## Transverse speed of sound and elastic constant C44 in crystals with the rock-salt structure

Calculations with LDA in VASP 6.6.1 give the transverse speed of sound and elastic constant C44 shown here. The set holds 10 crystals with the rock-salt structure.

| crystal | transverse speed of sound (km/s) | C44 (GPa) |
|---|---|---|
| TaC | 4.0 | 185.9 |
| ZrC | 5.1 | 159.0 |
| VB | 5.4 | 109.8 |
| NbN | 4.1 | 83.1 |
| LiH | 7.5 | 51.5 |
| NaF | 3.5 | 29.0 |
| HgTe | 1.5 | 17.6 |
| PbTe | 1.9 | 15.5 |
| KF | 2.8 | 13.3 |
| BaTe | 1.9 | 11.1 |

Compare the two ends. LiH shows the highest transverse speed of sound, 7.5 km/s. HgTe shows the lowest transverse speed of sound, 1.5 km/s. Elastic constant C44 and transverse speed of sound tend to move together. Where the elastic constant C44 is higher, the transverse speed of sound is mostly higher. Not every crystal fits. TaC has a higher elastic constant C44 than LiH (185.9 GPa against 51.5 GPa), but a lower transverse speed of sound (4.0 km/s against 7.5 km/s).